In the table, calculated values of the band gaps are given for 17 crystals that contain caesium. The calculations were performed with VASP at the PBE level. All structures had been relaxed previously, using PBEsol. The mean atomic mass was determined from the formula of each crystal, not from the calculations.

```
crystal               band gap (eV)  mean atomic mass (u)
CsNaGeCl6 (F-43m)             1.568                  49.0
Cs2CuF4 (I4/mmm)              0.000                  57.9
Cs2TaAgS4 (Fddd)              2.582                  85.4
Cs2Pb2I3Br3 (Pmmm)            1.183                 130.1
Cs2GeCS (P-6m2)               0.000                  76.5
CsBr (CsCl type)              4.657                 106.4
Cs2NaBr3 (P-3m1)              4.129                  88.1
CsRbCa2I6 (P4/mmm)            3.674                 106.0
CsSrFe4As4 (C2/m)             0.000                  74.4
CsYO2 (P6_3/mmc)              2.861                  63.5
Cs2InAgBr3Cl3 (Fmm2)          0.430                  83.5
CsBSe3 (P2_1/c)               1.664                  76.1
CsVBr3 (P6_3/mmc)             0.397                  84.7
CsMgCl3 (P6_3/mmc)            5.415                  52.7
CsFe2As2 (I4/mmm)             0.000                  78.9
CsHfBr3 (P6_3/mmc)            0.000                 110.2
CsTiBr3 (P6_3/mmc)            0.000                  84.1
```

Although Cs2TaAgS4 and CsVBr3 have almost equal mean atomic masses (85.4 u and 84.7 u), a clear difference in the band gap is found, with 2.582 eV against 0.397 eV. From the values obtained, no clear connection between the mean atomic mass and the band gap is found. Whether all of these crystals can be made is not shown by calculations of this kind, and some of them exist only on paper.